Lattice parameter a and density of crystals with the cubic perovskite structure that contain oxygen

The following table contains calculated values of lattice parameter a and density for 16 crystals with the cubic perovskite structure that contain oxygen. The calculations were carried out in SevenNet 0.13.0 with SevenNet-0. The mean atomic mass is not calculated in the same way as the other columns. It is obtained from the formula alone.

| crystal | mean atomic mass (u) | a (Å) | density (g/cm³) |
|---|---|---|---|
| RuPbO3 | 71.3 | 4.002 | 9.2 |
| BaSnO3 | 60.8 | 4.187 | 6.9 |
| KTaO3 | 53.6 | 4.030 | 6.8 |
| CaHfO3 | 53.3 | 4.104 | 6.4 |
| SmCuO3 | 52.4 | 3.812 | 7.9 |
| LaCuO3 | 50.1 | 3.872 | 7.2 |
| EuTiO3 | 49.6 | 3.936 | 6.8 |
| LaFeO3 | 48.6 | 3.955 | 6.5 |
| LaMnO3 | 48.4 | 3.944 | 6.5 |
| LaCrO3 | 47.8 | 3.925 | 6.6 |
| LaTiO3 | 47.0 | 3.958 | 6.3 |
| SrZrO3 | 45.4 | 4.198 | 5.1 |
| NdAlO3 | 43.8 | 3.774 | 6.8 |
| ZrGeO3 | 42.4 | 4.138 | 5.0 |
| CaRuO3 | 37.8 | 3.934 | 5.2 |
| KNbO3 | 36.0 | 4.058 | 4.5 |

It can be seen that mean atomic mass and density mostly rise together: the crystals with a higher mean atomic mass usually have a higher density. The trend does not hold everywhere. Compared with NdAlO3, CaHfO3 has a higher mean atomic mass (53.3 u against 43.8 u), but its density is lower (6.4 g/cm³ against 6.8 g/cm³). Heavier atoms are found in CaHfO3 than in NdAlO3, and still CaHfO3 has the lower density. The larger volume per atom accounts for this: 13.825 Å³ in CaHfO3, against 10.752 Å³ in NdAlO3. The highest density in the table is found for RuPbO3 (9.2 g/cm³), and the lowest density for KNbO3 (4.5 g/cm³).